# Crystals of space group R-3m, calculated elastic constant C44 and density

Below are the elastic constant C44 and density of 15 crystals of space group R-3m. The values come from MACE-MPA-0 calculations done in MACE 0.3.16, not from measurement.

| crystal | C44 (GPa) | density (g/cm³) |
|---|---|---|
| La2GaAgAu4 | 0 | 11.20 |
| Y4CdAgHg2 | 23 | 7.93 |
| SrCaO2 | 63 | 4.19 |
| ZrSnH4 | 40 | 6.11 |
| ZnNiSe2 | 32 | 6.66 |
| ZrGeO4 | 167 | 6.06 |
| NiCu5O8 | 33 | 5.84 |
| Hf8BN3O4 | 91 | 13.32 |
| CrAl2B6 | 66 | 3.90 |
| Co2Ni3O5 | 99 | 6.30 |
| Ge5SnN8 | 118 | 6.51 |
| Hf5B4C | 142 | 11.27 |
| Co2Ni3Si10 | 53 | 4.81 |
| TiTaSi2 | 127 | 7.25 |
| Y2AlGa2N5 | 73 | 6.05 |

The elastic constant C44 does not follow the density in any clear way in this set. Of all entries, ZrGeO4 has the highest elastic constant C44 (167 GPa), while La2GaAgAu4 has the lowest (0 GPa). Compare ZrGeO4 (density 6.06 g/cm³, elastic constant C44 167 GPa) with Y2AlGa2N5 (density 6.05 g/cm³, elastic constant C44 73 GPa): close in the first, clearly apart in the second. Whether all of these crystals can be made is not something these calculations answer. Some of them exist only on paper.